This brief records the ionisation energy and minimum direct gap calculated for 7 films that contain tellurium. All values came from HSE06 calculations run in VASP. The geometries came from an earlier relaxation with PBEsol.

```
crystal,crystal structure,film,ionisation energy (eV),minimum direct gap (eV)
BaTe(110),rock salt,12.3 Å,4.3,1.938
CaTe(110),rock salt,20.0 Å,4.8,2.111
GeTe(11-20),R3m,6.2 Å,5.0,1.056
SnPbTeS(11-20),R3m,4.3 Å,5.0,1.875
HgTe(110),zinc blende,13.8 Å,5.2,0.870
GaCuTe2(110),I-42d,8.5 Å,5.3,1.911
CdTe(110),zinc blende,7.0 Å,5.7,2.329
```

No clear relation between the ionisation energy and the minimum direct gap appeared in this table. The highest ionisation energy in the table belonged to CdTe(110) (5.7 eV), the lowest to BaTe(110) (4.3 eV).